**Calculated values of band gaps for a set of crystals that contain cadmium**

We ran WC calculations in GPAW 26.7.0 for 14 crystals that contain cadmium, and the table shows the resulting band gaps. Structure relaxation was done in an earlier step, using PBEsol. The mean atomic mass column needs no calculation of its own, since the formula fixes it.

```
crystal	band gap (eV)	mean atomic mass (u)
Sc4ZnCdO8 (F-43m)	3.03	34.7
CdS (wurtzite)	1.07	72.2
Cd4Te2SeS (Pmm2)	0.38	102.0
Mg3CdHg4O8 (Pm)	0.22	69.7
MgCd2HgSe4 (Cm)	0.52	95.7
MgCdSeS (P3m1)	1.60	61.9
Cd5HgTeSe5 (P3m1)	0.00	107.1
CdAuPdPt (P2/m)	0.00	152.7
CdSe2 (Pa-3)	0.53	90.1
Mg2ZnCdTe4 (P-42m)	1.46	92.1
CaCdSn (P-62m)	0.00	90.4
MnCdSeS (Cm)	0.79	69.6
CaCdPb (P-62m)	0.00	119.9
ZnCd2S3 (C2)	1.21	64.4
```

The band gap mostly runs against the mean atomic mass: when the mean atomic mass is higher, the band gap is usually smaller. The trend does not hold for Mg2ZnCdTe4 and Mg3CdHg4O8. Mg2ZnCdTe4 has a higher mean atomic mass than Mg3CdHg4O8 (92.1 u and 69.7 u). Its band gap of 1.46 eV is still larger than the 0.22 eV of Mg3CdHg4O8. The same happens with Cd4Te2SeS and CaCdSn. Although Cd4Te2SeS has a higher mean atomic mass than CaCdSn (102.0 u versus 90.4 u), its band gap of 0.38 eV is larger than that of CaCdSn, which is 0.00 eV. For Mg2ZnCdTe4 and CaCdSn the mean atomic mass is almost the same (92.1 u versus 90.4 u), yet the band gap of Mg2ZnCdTe4 is 1.46 eV and that of CaCdSn is 0.00 eV. Grouping the rows helps here: the crystals that contain zinc, 3 in all, have a mean band gap of 1.90 eV, and the others have a mean of 0.46 eV.